Results for volume per atom, density of states near the Fermi level and formation energy of crystals of three elements

Calculated values of the volume per atom, density of states near the Fermi level and formation energy are given below for 13 crystals of three elements. They were obtained with LDA, using CP2K. No calculation enters the mean atomic mass, which is fixed by the formula of each crystal.

| crystal | structure | volume per atom (Å³) | mean atomic mass (u) | DOS within 0.2 eV of the Fermi level (states/eV per atom) | formation energy (eV/atom) |
|---|---|---|---|---|---|
| CuPbBi2 | P4/mmm | 24.9 | 172.18 | 0.455 | 0.200 |
| Ti2P4Te | P-6m2 | 23.5 | 49.60 | 0.502 | 0.061 |
| Mg6InSn | P4/mmm | 22.0 | 47.42 | 0.378 | -0.097 |
| ZnSn3S4 | Pm-3m | 21.3 | 68.72 | 0.200 | -0.435 |
| Ge2Se3S | P3m1 | 20.9 | 69.04 | 0.221 | -0.190 |
| ScBSe3 | I-4m2 | 19.4 | 58.54 | 0.304 | -0.718 |
| AlInCu | Fmmm | 16.5 | 68.45 | 0.343 | -0.036 |
| Zr2PbO3 | P-6m2 | 13.9 | 72.94 | 0.504 | -2.441 |
| Al2GaNi2 | P3m1 | 13.0 | 48.21 | 0.260 | -0.596 |
| Ni3Cu3Sb2 | Pmm2 | 12.9 | 76.28 | 0.523 | 0.000 |
| ZrCo2Si2 | I4/mmm | 12.8 | 53.05 | 0.502 | -0.857 |
| ZrTiN2 | P-6m2 | 10.3 | 41.78 | 0.264 | -2.129 |
| AlGaO3 | cubic perovskite | 9.3 | 28.94 | 0.404 | -1.856 |

For these crystals, knowledge of the density of states near the Fermi level gives no clear indication of the mean atomic mass. At one end of the range lies Ni3Cu3Sb2, with a density of states near the Fermi level of 0.523 states/eV per atom, and at the other end lies ZnSn3S4, with a density of states near the Fermi level of 0.200 states/eV per atom.